Crystals of two elements: effective electron mass, effective hole mass and minimum direct gap

For 8 crystals of two elements I computed the effective electron mass, effective hole mass and minimum direct gap using PBEsol+SOC as implemented in Elk. The values are collected below. The crystal structures were relaxed beforehand with PBEsol, not with the method used here.

| crystal | electron mass (mₑ) | hole mass (mₑ) | minimum direct gap (eV) |
|---|---|---|---|
| NaCl (rock salt) | 0.39 | 1.3 | 5.0 |
| SiC (zinc blende) | 0.29 | 0.5 | 4.5 |
| NaBr (rock salt) | 0.31 | 0.9 | 3.9 |
| NaI (rock salt) | 0.25 | 0.7 | 3.3 |
| Li2Se (antifluorite) | 0.37 | 0.5 | 3.2 |
| Rb2Se (antifluorite) | 0.31 | 2.4 | 2.1 |
| Na2Se (antifluorite) | 0.22 | 0.7 | 1.9 |
| SnC (zinc blende) | 0.08 | 0.2 | 0.8 |

On the whole, the minimum direct gap is larger where the effective electron mass is larger. An exception I find is Li2Se, whose effective electron mass (0.37 mₑ) is larger than that of SiC (0.29 mₑ) while its minimum direct gap (3.2 eV) is smaller than that of SiC (4.5 eV). In the series NaCl 5.0 eV, NaBr 3.9 eV, NaI 3.3 eV, where only one element changes down its group, the minimum direct gap decreases every time. The largest minimum direct gap here belongs to NaCl, at 5.0 eV. At the other end is SnC, with 0.8 eV. Mean minimum direct gap: 4.1 eV over the 3 crystals that have the rock-salt structure, 2.5 eV over the rest.